## Table of band gap and volume per atom for crystals that contain chlorine

For 7 crystals that contain chlorine, the band gap and volume per atom were calculated with PBEsol in VASP. The results are listed in the table below. The mean atomic mass follows from the formula of each crystal and therefore does not depend on the calculations.

```
crystal         structure  band gap (eV)  mean atomic mass (u)  volume per atom (Å³)
SrICl        half-Heusler          4.091                 83.32                 34.79
Na2BrCl              Amm2          3.477                 40.33                 25.75
PbCl2              rutile          2.900                 92.70                 32.70
TiZnCl6               R-3          1.726                 40.74                 21.19
Na2CuCl3            P-3m1          1.646                 35.98                 19.47
Ca2FeClO3          P4/nmm          0.000                 31.35                 13.91
Sr4Mg2P3Cl3          C2/m          0.000                 49.86                 27.83
```

As a rule, a higher mean atomic mass goes with a larger volume per atom, though not in every case. Compare PbCl2 (mean atomic mass 92.70 u, volume per atom 32.70 Å³) with SrICl (mean atomic mass 83.32 u, volume per atom 34.79 Å³). The mean atomic mass is higher for PbCl2, but the volume per atom is smaller, contrary to the tendency.

As is usual for PBEsol, the calculated band gaps tend to lie below measured values.